Maximum atomic spin moment, gap between filled and empty levels and maximum shift of a host atom computed for hafnium vacancies in crystals that contain oxygen

Here are 8 hafnium vacancies in crystals that contain oxygen with their maximum atomic spin moment, gap between filled and empty levels and maximum shift of a host atom. The values were calculated with r2SCAN, using VASP 6.6.1.

```
crystal	crystal structure	defect	max. spin moment of an atom (μB)	gap between filled and empty levels (eV)	max. shift of a host atom (Å)
ZrHfO4	Pc	Hf vacancy, cell of 23 atoms	0.734	0.36	0.9
Mg2Hf3O8	P6_3mc	Hf vacancy, cell of 25 atoms	0.625	0.88	0.9
HfO2	Pca2_1	Hf vacancy, cell of 23 atoms	0.766	0.15	0.8
Hf2SiGeO8	I-4	Hf vacancy (site 1 of 2), cell of 23 atoms	0.635	0.19	0.5
ZrHf2TiO8	P-42m	Hf vacancy, cell of 23 atoms	0.537	0.00	0.3
ZrHf3O8	P-42m	Hf vacancy (site 2 of 2), cell of 23 atoms	0.674	1.00	0.3
Hf2GeSnO8	Pmmm	Hf vacancy (site 2 of 3), cell of 23 atoms	0.532	0.00	0.2
HfSiO4	I4_1/amd	Hf vacancy, cell of 35 atoms	0.452	0.00	0.2
```

The maximum atomic spin moment and the maximum shift of a host atom mostly move together in this table, with a larger maximum atomic spin moment usually meaning a larger maximum shift of a host atom. An example that does not fit is the Hf vacancy in ZrHf3O8, whose maximum atomic spin moment of 0.674 μB is larger than the 0.625 μB of the Hf vacancy in Mg2Hf3O8, while its maximum shift of a host atom, at 0.3 Å, is smaller than the 0.9 Å of the Hf vacancy in Mg2Hf3O8. The Hf vacancy in Mg2Hf3O8 and the Hf vacancy in Hf2SiGeO8 have nearly the same maximum atomic spin moment (0.625 μB and 0.635 μB), but their maximum shift of a host atom differs clearly: 0.9 Å against 0.5 Å.